Summary of density and mean nearest-neighbour distance in crystals that contain boron

The table lists the density and mean nearest-neighbour distance of 16 crystals that contain boron, calculated with SCAN in VASP. The mean atomic mass column is taken from the formulas rather than computed.

```
crystal	structure	density (g/cm³)	mean nearest-neighbour distance (Å)	mean atomic mass (u)
CsKB6H6	F-43m	2.0	1.4963	17.35
B6O	R-3m	2.6	1.5724	11.55
ScB3N4	Amm2	3.4	1.5840	16.68
AlBN2	P-4m2	3.4	1.6927	16.45
ScB3N4	P-43m	3.5	1.6932	16.68
GaBPN	P3m1	4.4	1.7771	31.38
In2BN3	P3m1	6.3	1.8538	47.08
SrB6	Pm-3m	3.5	1.8958	21.78
NiB	Cmcm	7.4	1.9260	34.75
BP	zinc blende	3.0	1.9586	20.89
TaB2	P6/mmm	12.4	1.9922	67.52
CoRuB2	P2_1/m	8.8	2.0711	45.41
Al2BP3	P3m1	2.5	2.1669	26.28
AlBAs2	R3m	4.3	2.1799	46.91
BSb	zinc blende	6.1	2.2762	66.28
AlIn2BSb4	Pmm2	5.5	2.5307	94.31
```

As the mean nearest-neighbour distance rises, the mean atomic mass mostly rises too, though not in every case. Al2BP3 runs against this trend: its mean nearest-neighbour distance is larger than that of In2BN3 (2.1669 Å against 1.8538 Å), yet its mean atomic mass, at 26.28 u, is lower than the 47.08 u of In2BN3.

The mean nearest-neighbour distance of BP is 1.9586 Å and that of TaB2 is 1.9922 Å, nearly equal, but the mean atomic masses differ clearly, 20.89 u versus 67.52 u. The largest mean nearest-neighbour distance in the table belongs to AlIn2BSb4 (2.5307 Å), the smallest to CsKB6H6 (1.4963 Å).